Calculations with HSE06, run in VASP 6.6.1, gave the maximum atomic spin moment and maximum gap near the Fermi level of 12 point defects in crystals that contain molybdenum, which are listed in the table. The crystal structures had been relaxed beforehand with rev-vdW-DF2.

```
crystal    crystal structure                                                                defect  max. spin moment of an atom (μB)  max. gap near the Fermi level (eV)
WMoTe4                 P-6m2                                            Al-doped, cell of 24 atoms                              0.29                                0.33
MoTeSe                 P-3m1  Br-doped, +1.2% biaxial strain in the (0001) plane, cell of 24 atoms                              0.33                                0.21
WMoTe3Se                P3m1                                     Li interstitial, cell of 25 atoms                              0.46                                0.69
WMoTe3S                 P3m1  Br-doped, +2.4% biaxial strain in the (0001) plane, cell of 24 atoms                              1.04                                0.33
WMoTe2Se2               P3m1                     Mo-on-Te antisite (next to 3 W), cell of 24 atoms                              1.67                                0.45
WMoSe4                 P-6m2                     Mo-on-Se antisite (next to 3 W), cell of 24 atoms                              1.92                                0.74
Mo2TeSe3                P3m1                     Mo-on-Se antisite (site 1 of 3), cell of 24 atoms                              2.04                                0.74
WMoSe2S2               P-6m2                                   Mo-on-Se antisite, cell of 24 atoms                              2.05                                0.78
MoSeS                 P6_3mc                                    Mo-on-S antisite, cell of 24 atoms                              2.12                                0.84
MoS2                P6_3/mmc                                    Mo-on-S antisite, cell of 24 atoms                              2.13                                1.10
WMo3Se8                 Pmm2                     Mo-on-Se antisite (site 1 of 4), cell of 24 atoms                              2.15                                0.88
MoTe2                    R3m                                                              8.33% Fe                              2.83                                0.40
```

Crystals with a larger maximum gap near the Fermi level mostly had a larger maximum atomic spin moment as well. The tendency did not hold for the Mo-on-Se antisite in WMoSe2S2 and MoTe2 with 8.33% Fe. Although the maximum gap near the Fermi level of the Mo-on-Se antisite in WMoSe2S2 was larger (0.78 eV, compared with 0.40 eV), its maximum atomic spin moment came out smaller (2.05 μB, compared with 2.83 μB). We compared the 7 crystals that contain tellurium with the rest: their mean maximum gap near the Fermi level was 0.45 eV, compared with 0.87 eV for the others.